This section reports calculated band gap and ionisation energy for 9 films that contain antimony. All values come from PBEsol calculations carried out in the unnamed code.

```
crystal	crystal structure	film	band gap (eV)	ionisation energy (eV)
Al2Ga2In2Sb3As3(10-10)	–	7 Å, Sb at the surface	0.2	4.06
ZnSb(001)	Pbca	8.1 Å	0.4	4.63
GaAlSb2(110)	I-42d	17.4 Å	0.5	4.65
KAgSb2S4(100)	C2	6.8 Å	1.5	4.81
GaSb(11-20)	wurtzite	6.5 Å	0.5	4.95
Al2B3SbN6(11-20)	–	8 Å, Sb at the surface	2.5	5.16
SrBiSbO6(11-20)	P312	5.4 Å	1.3	6.59
LiSbO3(11-20)	R-3	10.4 Å	2.2	7.30
RbSbF6(11-20)	R-3	3.9 Å	5.6	9.50
```

At 5.6 eV, the band gap of RbSbF6(11-20) exceeds that of every other entry, and at 0.2 eV, the band gap of Al2Ga2In2Sb3As3(10-10) is below all the rest. The ionisation energy and the band gap broadly rise together: entries whose ionisation energy is higher mostly have a band gap that is larger too. One departure from the trend involves GaSb(11-20) and KAgSb2S4(100). The ionisation energy is 4.95 eV for GaSb(11-20) and 4.81 eV for KAgSb2S4(100), whereas the band gap is 0.5 eV and 1.5 eV respectively, so the band gap of GaSb(11-20) is smaller despite its higher ionisation energy. The 3 crystals that contain gallium have a mean band gap of 0.4 eV, against 2.2 eV for the rest.